Unnamed-code calculations at the PBEsol level were carried out for 17 crystals that contain oxygen, and the resulting maximum zone-centre phonon frequency without LO shift, band gap and minimum optical phonon frequency are tabulated below. The column of mean atomic masses is taken from the formulas and does not stem from the calculations.

```
crystal       structure  max. phonon at Γ, no LO shift (cm⁻¹)  band gap (eV)  min. optical phonon at Γ (cm⁻¹)  mean atomic mass (u)
Sr3GaO            Pm-3m                                 240.8           0.00                            72.73                    70
LuAl2GaO6        P4/mmm                                 842.4           0.00                          −385.27                    39
NbPb2BiO6        P4/mmm                                 703.3           0.00                          −218.74                    81
CdGeCO             P3m1                                 626.2           0.00                          −148.78                    53
VSnO2              R-3m                                 483.6           0.00                            56.36                    50
HfTi2N2O           I4mm                                 651.0           0.00                           134.07                    53
SrCaTa2O6        P4/mmm                                 712.7           0.00                           −81.58                    59
K3Ta2NbO9        P4/mmm                                 827.2           1.59                          −167.30                    48
CeO2           I4_1/amd                                 473.9           1.76                           110.86                    57
Sr2ScBiO6          C2/c                                 693.7           1.93                           −87.70                    53
Zr2SnPbO6        P4/mmm                                 755.0           1.97                          −167.94                    60
SnO2             C222_1                                 911.3           2.17                           −67.48                    50
Sr2MgMoO6          I4/m                                 807.2           2.27                            28.11                    39
Li2La2Si3O10     I4/mmm                                1070.3           2.83                          −204.80                    32
SiGeO4             Cmmm                                 870.8           3.05                           178.98                    27
Mg2Nb2O7           C2/m                                 909.2           3.40                            35.19                    31
Sc2O3              Ia-3                                 654.7           3.87                           158.78                    28
```

Where the band gap is larger, the mean atomic mass is, as a rule, lower. This tendency is not followed by Zr2SnPbO6 and LuAl2GaO6. Although Zr2SnPbO6 has the larger band gap (1.97 eV against 0.00 eV), its mean atomic mass is higher (60 u against 39 u). In the table of phonon frequencies, a negative value is used to denote an imaginary frequency, and such a frequency indicates that the structure is not stable in this form.